These are my PBEsol results from VASP for 8 point defects in crystals that contain rhodium, listing the outward shift of the neighbours, maximum shift of a host atom and maximum atomic spin moment of each.

```
crystal     crystal structure                                                                       defect  mean outward shift of neighbours (Å)  max. shift of a host atom (Å)  max. spin moment of an atom (μB)
LiMnRhO4                 Imma                                                 Mn vacancy, cell of 27 atoms                                  0.24                            0.3                              2.77
MnRh2O4                spinel                                                  O vacancy, cell of 27 atoms                                 -0.14                            0.3                              4.28
RhF3                     R-3c                                                 Rh vacancy, cell of 31 atoms                                  0.08                            0.1                              0.57
Al4CoNiRh2             P4/mmm                                                 Al vacancy, cell of 31 atoms                                  0.01                            0.1                              0.00
NaRhO2                   R-3m  Rh-on-Na antisite, −3% biaxial strain in the (0001) plane, cell of 28 atoms                                 -0.04                            0.1                              1.39
RbKRhF6                 F-43m                                                 Rb vacancy, cell of 35 atoms                                  0.06                            0.1                              0.82
Al3CoNiRh                Immm                            Rh-on-Co antisite (site 2 of 2), cell of 24 atoms                                  0.05                            0.1                              0.34
Al2CoRh                P4/mmm                                                 Co vacancy, cell of 31 atoms                                 -0.05                            0.1                              0.00
```

The mean maximum atomic spin moment is 2.81 μB among the 3 crystals that contain oxygen, against 0.35 μB among those that don't. In general, the maximum atomic spin moment and the maximum shift of a host atom go up together here. Where the maximum atomic spin moment is larger, the maximum shift of a host atom tends to be larger too.